Using VASP and PBEsol, I worked out the volume per atom and density of 10 crystals that contain copper. The results are gathered in the table.

```
crystal     structure  volume per atom (Å³)  density (g/cm³)
ZnCdCu2O4      P4/mmm                 10.44              7.3
AlInCu2O4        R-3m                 11.76              5.9
Ba2LuCu3O7       Pmmm                 12.84              7.5
AlCu2Ag       Heusler                 13.49              8.1
BaCuSnO4         I4mm                 13.57              6.7
Cu3TeSe          P4mm                 17.24              7.7
GaCuSn           I4mm                 17.92              7.8
Al2Cd4CuIr        R3m                 19.08              8.3
CuPd5Sn6        P-3m1                 19.50              9.3
CuAuSn2          Pmma                 20.47             10.1
```

The volumes per atom range from 10.44 Å³ for ZnCdCu2O4 up to 20.47 Å³ for CuAuSn2. I see a general tendency for the volume per atom to be larger when the density is higher. It is a tendency, not a law. Ba2LuCu3O7 and BaCuSnO4 break the pattern. With 7.5 g/cm³, Ba2LuCu3O7 has the higher density (against 6.7 g/cm³ for BaCuSnO4), while its volume per atom of 12.84 Å³ is smaller than the 13.57 Å³ of BaCuSnO4. To get the density, take the mean atomic mass and divide it by the volume per atom. Working in u and Å³, the result times 1.6605 is the density in g/cm³. The 4 crystals that contain oxygen average 12.15 Å³ in volume per atom. The remaining ones average 17.95 Å³.